## Single layers that contain tellurium compared by density of states near the Fermi level and work function

Here we give calculated density of states near the Fermi level and work function for 11 single layers that contain tellurium. All values come from PBE runs in CP2K.

```
crystal     DOS within 0.2 eV of the Fermi level (states/eV per atom)  work function (eV)
HfTiTe2Se2                                                      0.254                5.00
In2SnTe4                                                        0.257                4.95
CrPTe4                                                          0.288                4.85
CuTe                                                            0.366                4.43
ScSbTe2Se2                                                      0.366                5.50
NbSnTe4                                                         0.378                5.14
In2Te2S                                                         0.381                5.25
TiSnTe4                                                         0.449                5.21
TiMoTe2Se2                                                      0.569                4.63
GeSnTe4                                                         0.657                5.19
MnTe                                                            0.917                4.23
```

Comparing density of states near the Fermi level with work function across the table reveals no clear pattern. The highest density of states near the Fermi level in the table belongs to MnTe (0.917 states/eV per atom), the lowest to HfTiTe2Se2 (0.254 states/eV per atom).